## Table of calculated band gaps: crystals that contain fluorine

For 12 crystals that contain fluorine, the band gaps were calculated with HSE06 using the unnamed code, and the results are given in the table. It should be kept in mind that the mean atomic mass follows from the formula and is not a calculated result.

```
crystal                    band gap (eV)  mean atomic mass (u)
AgF (CsCl type)                      1.4                    63
SiF4 (I-43m)                        10.3                    21
NaF (rock salt)                      8.4                    21
LiF (zinc blende)                   10.0                    13
HgF2 (fluorite)                      2.9                    80
PbF2 (fluorite)                      5.8                    82
CaF2 (fluorite)                      9.4                    26
TlF (Pbcm)                           4.2                   112
NaF (zinc blende)                    7.6                    21
RbCaF3 (cubic perovskite)            8.6                    37
SrF2 (fluorite)                      9.0                    42
KF (CsCl type)                       8.6                    29
```

An inverse relation between band gap and mean atomic mass is seen: the crystals with a larger band gap mostly show a lower mean atomic mass. An exception to this tendency is provided by SrF2 and NaF (zinc blende): SrF2 has the larger band gap of the two (9.0 eV against 7.6 eV), yet its mean atomic mass (42 u) is higher than that of NaF (zinc blende) (21 u). Likewise, the band gap of PbF2 is larger than that of AgF (5.8 eV compared with 1.4 eV), whereas its mean atomic mass is higher (82 u against 63 u). The band gap is largest for SiF4 (10.3 eV) and smallest for AgF (1.4 eV).